A look at volume per atom and minimum direct gap in crystals that contain gallium

None of the numbers below were measured. The volume per atom and minimum direct gap of these 12 crystals that contain gallium were calculated with PBEsol in VASP.

```
crystal             volume per atom (Å³)  minimum direct gap (eV)
ScAl6GaN8 (Pm)                      11.0                    3.629
LaGaO3 (Pnma)                       11.8                    3.784
Sc2Al2GaN5 (R3m)                    12.1                    2.843
Y4Sc3GaN8 (P2/m)                    12.6                    0.162
LiGaMo2O8 (P-1)                     12.8                    3.306
BaCaGa4O8 (Imm2)                    13.8                    3.118
LiGa2AgS4 (I-42m)                   20.1                    1.469
Al2GaP3 (Cc)                        20.4                    1.806
Al4GaAsP4 (R3m)                     20.9                    1.736
AlGa5As6 (Pm)                       22.8                    0.600
Al8Ga2Sb5AsP4 (C2)                  24.8                    0.670
Ga2AsCl (Pmn2_1)                    26.0                    0.974
```

No crystal in the table exceeds the minimum direct gap of LaGaO3, at 3.784 eV, and none falls below that of Y4Sc3GaN8, at 0.162 eV. The minimum direct gap generally moves against the volume per atom. Crystals with a larger volume per atom mostly show a smaller minimum direct gap, even if not all of them do. Not every crystal fits. Al4GaAsP4 has a volume per atom of 20.9 Å³ and Y4Sc3GaN8 one of 12.6 Å³, so the volume per atom of Al4GaAsP4 is larger. Yet the minimum direct gap of Al4GaAsP4 is larger: 1.736 eV against 0.162 eV. Among the 3 crystals that contain oxygen, the mean minimum direct gap is 3.403 eV. The remaining crystals average 1.543 eV.